# Crystals of two elements: computed minimum optical phonon frequency, formation energy and maximum zone-centre phonon frequency without LO shift

Calculations with MACE-MPA-0+D3(BJ) in MACE were carried out for 17 crystals of two elements, and the resulting minimum optical phonon frequency, formation energy and maximum zone-centre phonon frequency without LO shift are collected in the table.

```
crystal            min. optical phonon at Γ (cm⁻¹)  formation energy (eV/atom)  max. phonon at Γ, no LO shift (cm⁻¹)
Ag2O (Pn-3m)                                    27                     -0.1030                                517.83
CdTe (wurtzite)                                 22                     -0.3579                                141.69
SnSe2 (CdI2 type)                              117                     -0.4157                                212.46
InSe (R3m)                                      43                     -0.5047                                221.74
InSe (P6_3/mmc)                                 16                     -0.5066                                222.19
GaSe (R3m)                                      58                     -0.6037                                292.48
TiS5 (Cmcm)                                    -66                     -0.6831                                525.57
WS2 (R3m)                                      276                     -0.9568                                428.41
WS2 (P6_3/mmc)                                  22                     -0.9569                                440.42
MoS2 (P6_3/mmc)                                 23                     -0.9907                                489.54
MoS2 (R3m)                                     290                     -0.9940                                488.33
LiI (wurtzite)                                  28                     -1.4712                                315.11
ZnO (wurtzite)                                  91                     -1.5748                                521.27
Sc2Se3 (R-3m)                                   66                     -1.7036                                288.70
SnO2 (I4_1/amd)                                127                     -1.8344                                645.58
SiO2 (rutile)                                  229                     -2.9004                                944.10
HfO2 (rutile)                                   98                     -3.7643                                765.43
```

Where a crystal has a higher formation energy than another, its maximum zone-centre phonon frequency without LO shift is in most cases lower. An exception is found for Ag2O and Sc2Se3: Ag2O has the higher formation energy of the two (-0.1030 eV/atom against -1.7036 eV/atom), yet its maximum zone-centre phonon frequency without LO shift is higher (517.83 cm⁻¹ against 288.70 cm⁻¹). This is also observed for TiS5 and LiI. Here, TiS5 is found to have the higher formation energy of the two (-0.6831 eV/atom, against -1.4712 eV/atom for LiI), but a maximum zone-centre phonon frequency without LO shift of 525.57 cm⁻¹, which is higher than the 315.11 cm⁻¹ of LiI. Of the crystals listed, 5 contain oxygen. Their mean formation energy is -2.0354 eV/atom, against -0.8454 eV/atom for the remainder. A negative entry among the phonon frequencies should be read as an imaginary frequency, which means that the structure is unstable in this form.